**Elastic constant C33, Debye temperature, elastic constant C12 and minimum direct gap in crystals of space group P-3m1**

The table lists the elastic constant C33, Debye temperature, elastic constant C12 and minimum direct gap of 15 crystals of space group P-3m1, calculated with PBE in the unnamed plane-wave code.

```
crystal,C33 (GPa),elastic Debye temperature (K),C12 (GPa),minimum direct gap (eV)
Ge3TeS2,96,342.7,26,0.2
SnPb2Te2Se,62,194.3,20,0.4
Pb3Te2S,62,185.8,23,0.7
LuInCu2O4,296,318.1,64,0.7
MgPb2Te2Se,68,192.5,27,0.8
YIn2N3,293,469.1,98,0.8
GaInCu2O4,369,374.8,79,0.9
Mg2SnSe3,98,297.7,35,0.9
ScInCu2O4,333,390.3,68,1.0
YGa2N3,369,490.7,124,1.4
YAl2N3,475,734.5,132,1.5
ScAlCu2O4,434,508.8,75,2.3
Sr2MgNb2PbO9,244,488.1,86,3.1
La2YAl3O9,391,659.3,110,3.5
LaYAl2O6,256,487.9,125,3.6
```

At 3.6 eV, the minimum direct gap of LaYAl2O6 is the largest in the table. At 0.2 eV, that of Ge3TeS2 is the smallest. A larger minimum direct gap tends to come with a higher elastic constant C12. The trend does not always hold. ScInCu2O4 has a larger minimum direct gap than YIn2N3 (1.0 eV against 0.8 eV), yet its elastic constant C12 is lower: 68 GPa compared with 98 GPa. A further case is Sr2MgNb2PbO9 against YGa2N3. Although Sr2MgNb2PbO9 has the larger minimum direct gap (3.1 eV versus 1.4 eV), its elastic constant C12 is lower, at 86 GPa compared with 124 GPa for YGa2N3. In YAl2N3 1.5 eV, YGa2N3 1.4 eV, YIn2N3 0.8 eV, each step down the group lowers the minimum direct gap.